### Computed formation energy, density, mean nearest-neighbour distance and maximum atomic spin moment of crystals of space group P-4m2 that contain nickel

Calculations with PBEsol in VASP 6.6.1 provided the formation energy, density, mean nearest-neighbour distance and maximum atomic spin moment of the 7 crystals of space group P-4m2 that contain nickel collected in the following table.

\begin{tabular}{lrrrr}
\hline
crystal & formation energy (eV/atom) & density (g/cm³) & mean nearest-neighbour distance (Å) & max. spin moment of an atom (μB) \\
\hline
LiNiO2 & -1.0791 & 4.149 & 1.8458 & 0.4 \\
Mn2Co3Ni3 & -0.0006 & 9.192 & 2.4380 & 2.6 \\
TiFe2Co2Ni7 & -0.1689 & 8.819 & 2.4508 & 2.8 \\
MnFeCo2Ni4 & -0.0357 & 9.041 & 2.4510 & 2.9 \\
MnFeNi3Ir3 & -0.0841 & 14.849 & 2.5503 & 2.6 \\
FeCoNi3Pt3 & -0.0977 & 14.601 & 2.5576 & 3.0 \\
Fe2Ni3Pt3 & -0.1568 & 14.408 & 2.5688 & 3.0 \\
\hline
\end{tabular}

- A comparison of averages gives a mean maximum atomic spin moment of 2.8 μB for the 4 crystals that contain cobalt, against 2.0 μB for all other entries.
- Crystals with a larger maximum atomic spin moment generally have a larger mean nearest-neighbour distance as well, although the relation is not strict.
- One deviation concerns TiFe2Co2Ni7 and MnFeNi3Ir3. The maximum atomic spin moment is larger for TiFe2Co2Ni7, at 2.8 μB against 2.6 μB, but the mean nearest-neighbour distance of TiFe2Co2Ni7, 2.4508 Å, is smaller than that of MnFeNi3Ir3, 2.5503 Å.